## Values of maximum zone-centre phonon frequency without LO shift and elastic constant C44 in crystals that contain hydrogen

This entry gives the calculated maximum zone-centre phonon frequency without LO shift and elastic constant C44 for 12 crystals that contain hydrogen, obtained with r2SCAN in the unnamed plane-wave code.

```
crystal	max. phonon at Γ, no LO shift (cm⁻¹)	C44 (GPa)
Cd2AsH (P4/mmm)	551	13.23
Li2HCl (R-3m)	766	20.55
Mg2AsH (P4/mmm)	883	27.40
LaH2 (fluorite)	961	51.45
Na4LiH5 (I4/mmm)	1128	26.20
YH2 (fluorite)	1129	74.43
LaH2F (P6/mmm)	1130	4.49
LuH2 (fluorite)	1223	86.87
ZrH2 (I4/mmm)	1329	31.24
SrCdSnH2 (P3m1)	1388	27.06
TiH2 (I4/mmm)	1412	19.82
PdSnH6 (R-3)	1662	19.67
```

No crystal here exceeds LuH2 in elastic constant C44 (86.87 GPa), and none falls below LaH2F (4.49 GPa). No clear pattern connects the elastic constants C44 in this table with the maximum zone-centre phonon frequencies without LO shift.